Computed shear modulus, elastic constant C33, minimum optical phonon frequency and band gap for a set of crystals that contain scandium

For each of 15 crystals that contain scandium, the shear modulus, elastic constant C33, minimum optical phonon frequency and band gap were calculated using PBEsol as implemented in the unnamed code, and the results are collected in the following table.

```json
[
  {"crystal": "Sc2Al2As3N (I4/mmm)", "shear modulus (GPa)": 59.73, "C33 (GPa)": 206, "min. optical phonon at Γ (cm⁻¹)": -124.9, "band gap (eV)": 0.000},
  {"crystal": "Sc2AlGa (P4/mmm)", "shear modulus (GPa)": 38.62, "C33 (GPa)": 98, "min. optical phonon at Γ (cm⁻¹)": 34.0, "band gap (eV)": 0.000},
  {"crystal": "Sc3Sb2S (P-3m1)", "shear modulus (GPa)": 45.83, "C33 (GPa)": 128, "min. optical phonon at Γ (cm⁻¹)": 99.7, "band gap (eV)": 0.000},
  {"crystal": "Sc2TeSe (R-3m)", "shear modulus (GPa)": 37.28, "C33 (GPa)": 124, "min. optical phonon at Γ (cm⁻¹)": 123.1, "band gap (eV)": 0.000},
  {"crystal": "Y2ScInN4 (R3m)", "shear modulus (GPa)": 107.79, "C33 (GPa)": 340, "min. optical phonon at Γ (cm⁻¹)": 91.2, "band gap (eV)": 0.779},
  {"crystal": "ScFeBi2O6 (R3)", "shear modulus (GPa)": 43.04, "C33 (GPa)": 136, "min. optical phonon at Γ (cm⁻¹)": 83.5, "band gap (eV)": 0.874},
  {"crystal": "YSc2Ga2N5 (R-3m)", "shear modulus (GPa)": 90.01, "C33 (GPa)": 396, "min. optical phonon at Γ (cm⁻¹)": 77.2, "band gap (eV)": 0.891},
  {"crystal": "ScCuSe2 (I-42d)", "shear modulus (GPa)": 8.65, "C33 (GPa)": 79, "min. optical phonon at Γ (cm⁻¹)": 41.2, "band gap (eV)": 1.059},
  {"crystal": "LaScIn2O6 (P-6m2)", "shear modulus (GPa)": 22.91, "C33 (GPa)": 186, "min. optical phonon at Γ (cm⁻¹)": -257.5, "band gap (eV)": 1.085},
  {"crystal": "YSc2In2N5 (R3m)", "shear modulus (GPa)": 107.11, "C33 (GPa)": 350, "min. optical phonon at Γ (cm⁻¹)": 78.8, "band gap (eV)": 1.173},
  {"crystal": "ScBiO4 (I-4)", "shear modulus (GPa)": 4.75, "C33 (GPa)": 16, "min. optical phonon at Γ (cm⁻¹)": 70.2, "band gap (eV)": 2.224},
  {"crystal": "Ca2ScBiO6 (R-3)", "shear modulus (GPa)": 67.58, "C33 (GPa)": 148, "min. optical phonon at Γ (cm⁻¹)": 108.4, "band gap (eV)": 2.341},
  {"crystal": "Sc2GaInO6 (P-6m2)", "shear modulus (GPa)": 64.85, "C33 (GPa)": 244, "min. optical phonon at Γ (cm⁻¹)": -135.0, "band gap (eV)": 2.366},
  {"crystal": "LaSc2BiO6 (R3)", "shear modulus (GPa)": 64.66, "C33 (GPa)": 149, "min. optical phonon at Γ (cm⁻¹)": 95.2, "band gap (eV)": 2.979},
  {"crystal": "LuScAs2O8 (I-4m2)", "shear modulus (GPa)": 67.57, "C33 (GPa)": 348, "min. optical phonon at Γ (cm⁻¹)": 84.2, "band gap (eV)": 3.808}
]
```

The values of shear modulus span the interval between 4.75 GPa, for ScBiO4, and 107.79 GPa, for Y2ScInN4. In most cases, a crystal whose shear modulus is higher also has an elastic constant C33 that is higher. A comparison of Sc3Sb2S and LaScIn2O6 runs against this tendency. Sc3Sb2S has the higher shear modulus of the two (45.83 GPa against 22.91 GPa), while its elastic constant C33 (128 GPa) is lower than that of LaScIn2O6 (186 GPa). Ca2ScBiO6 and Sc2Al2As3N also run counter to the trend: although the shear modulus of Ca2ScBiO6 is higher (67.58 GPa compared with 59.73 GPa), its elastic constant C33, at 148 GPa, is lower than that of Sc2Al2As3N, at 206 GPa. As is usual for PBEsol, the calculated band gaps are expected to be smaller than those obtained from measurement. Negative values in this table denote imaginary phonon frequencies, which indicate that the structure is not stable in this form. Calculations of this kind do not show whether all of these crystals can be made, and some of them exist only on paper.